Using SIESTA with vdW-DF-cx, we computed the density, volume per atom and minimum direct gap for a set of 12 crystals that contain molybdenum, listed in the table that follows.

| crystal | structure | density (g/cm³) | volume per atom (Å³) | minimum direct gap (eV) |
|---|---|---|---|---|
| ZrMo2O8 | P-3m1 | 3.99 | 15.54 | 3.01 |
| MoO3 | P2_1/m | 4.71 | 12.69 | 2.47 |
| WMoS4 | Cm | 6.38 | 17.69 | 1.58 |
| Mo2SeS3 | Cm | 5.57 | 18.22 | 1.46 |
| WMo3S8 | Cm | 5.76 | 17.49 | 1.45 |
| Mo2SeS3 | P3m1 | 5.56 | 18.28 | 1.36 |
| WMoSe4 | P-6m2 | 7.96 | 20.70 | 1.33 |
| WMo3Se2S6 | Pmm2 | 6.18 | 18.40 | 1.28 |
| Mo2Se3S | P3m1 | 6.45 | 19.78 | 1.19 |
| WMoTe4 | P-6m2 | 8.71 | 25.11 | 0.91 |
| WMoTeSe3 | P3m1 | 8.30 | 21.47 | 0.89 |
| WMo2Te4Se2 | P3m1 | 7.93 | 24.31 | 0.56 |

As a rule, though not without exceptions, a crystal with a larger minimum direct gap in this table has a smaller volume per atom. Not every crystal fits, though. ZrMo2O8 has a minimum direct gap of 3.01 eV against 2.47 eV for MoO3, but its volume per atom, at 15.54 Å³, is larger than the 12.69 Å³ of MoO3. Splitting the table helps here: crystals that contain tellurium (3 of them) average 23.63 Å³ in volume per atom, the remaining ones 17.64 Å³.